# Density and volume per atom of crystals that contain germanium

Calculated values of density and volume per atom for 12 crystals that contain germanium follow. Method: PBE. Program: the unnamed code. Mean atomic mass is derived from composition and is not a calculated result.

| crystal | structure | mean atomic mass (u) | density (g/cm³) | volume per atom (Å³) |
|---|---|---|---|---|
| LiGeN | Immm | 31 | 2.7 | 19.02 |
| Si2Ge3 | Fd-3m | 55 | 3.2 | 28.12 |
| BeGe3 | Cu3Au type | 57 | 5.5 | 16.98 |
| KGe2 | P4/nmm | 61 | 3.6 | 28.00 |
| FeGe | WC type | 64 | 7.9 | 13.50 |
| NiGe | Fd-3m | 66 | 7.9 | 13.76 |
| RuSiGe3 | P4/mmm | 69 | 6.3 | 18.16 |
| IrSi2Ge2 | P3_121 | 79 | 7.7 | 16.98 |
| TiGeSn2Se6 | Fm-3m | 83 | 5.4 | 25.45 |
| PdGe2 | R-3m | 84 | 7.5 | 18.68 |
| Ge3I | Amm2 | 86 | 4.9 | 29.09 |
| WGe | Pnma | 128 | 13.0 | 16.40 |

Ge3I has the largest volume per atom in the table (29.09 Å³), FeGe the smallest volume per atom (13.50 Å³). Where the density is higher, the volume per atom is mostly smaller.

Against this, Ge3I has a higher density than LiGeN (4.9 g/cm³ against 2.7 g/cm³) but a larger volume per atom (29.09 Å³ against 19.02 Å³). Density is mean atomic mass over volume per atom. For Ge3I the mean atomic mass is 86 u, for LiGeN only 31 u, so Ge3I is denser despite the larger volume per atom. Another exception concerns PdGe2, whose density of 7.5 g/cm³ is higher than the 5.5 g/cm³ of BeGe3, but whose volume per atom of 18.68 Å³ is larger than the 16.98 Å³ of BeGe3. PdGe2 takes up more volume per atom than BeGe3 but is still denser, since its mean atomic mass of 84 u exceeds the 57 u of BeGe3. BeGe3 and TiGeSn2Se6 are close in density, at 5.5 g/cm³ and 5.4 g/cm³, yet far apart in volume per atom, at 16.98 Å³ and 25.45 Å³.